For 6 films with (10-10) faces that contain germanium, the density of states near the Fermi level and maximum atomic spin moment given below were calculated with r2SCAN using the unnamed plane-wave code. Structural relaxation preceded the calculations and was done with PBEsol.

| crystal | crystal structure | film | DOS within 0.2 eV of the Fermi level (states/eV per atom) | max. spin moment of an atom (μB) |
|---|---|---|---|---|
| Hf2Mn5Pd3Ge5(10-10) | – | 10 Å, Hf at the surface | 0.5 | 3.73 |
| HfMnGe(10-10) | P-62m | 11.3 Å | 0.6 | 3.36 |
| HfFeGe(10-10) | P-62m | 11.2 Å | 0.6 | 2.65 |
| Mn5Ni2Pd3Ge5(10-10) | – | 10 Å, Ni at the surface | 0.4 | 3.95 |
| Mn5Pd3Pt2Ge5(10-10) | – | 10 Å, Pt at the surface | 0.3 | 3.98 |
| MnPdGe(10-10) | – | 10 Å, Pd at the surface | 0.3 | 3.92 |

The 3 crystals that contain hafnium have a mean density of states near the Fermi level of 0.6 states/eV per atom, the others one of 0.3 states/eV per atom. Crystals with a higher density of states near the Fermi level generally have a smaller maximum atomic spin moment. The tendency does not hold for Mn5Ni2Pd3Ge5(10-10) and MnPdGe(10-10): the density of states near the Fermi level of Mn5Ni2Pd3Ge5(10-10) is higher (0.4 states/eV per atom against 0.3 states/eV per atom), while its maximum atomic spin moment is larger (3.95 μB against 3.92 μB).